Computed densities of states near the Fermi level for crystals of space group R-3m that contain carbon

Listed below are 7 crystals of space group R-3m that contain carbon together with their densities of states near the Fermi level. These values were obtained from calculations with PBEsol performed in FLEUR MaX-R8.1. The calculations used structures that had previously been relaxed with PBE. Values of the mean atomic mass were taken from the chemical formula and did not come from the calculations.

<table>
<tr><th>crystal</th><th>mean atomic mass (u)</th><th>DOS within 0.2 eV of the Fermi level (states/eV per atom)</th></tr>
<tr><td>ZrV3C4</td><td>37</td><td>0.5</td></tr>
<tr><td>Zr4C3N</td><td>52</td><td>0.2</td></tr>
<tr><td>Zr5CN4</td><td>52</td><td>0.3</td></tr>
<tr><td>Zr4HfC2N3</td><td>61</td><td>0.2</td></tr>
<tr><td>TaNb4C5</td><td>61</td><td>0.4</td></tr>
<tr><td>HfCrC2</td><td>64</td><td>0.7</td></tr>
<tr><td>Hf2Nb2MoC5</td><td>70</td><td>0.3</td></tr>
</table>

The density of states near the Fermi level did not follow the mean atomic mass in any recognizable way among these crystals. Separating the 3 crystals that contain nitrogen from the others gave a mean density of states near the Fermi level of 0.2 states/eV per atom for the former and 0.5 states/eV per atom for the latter.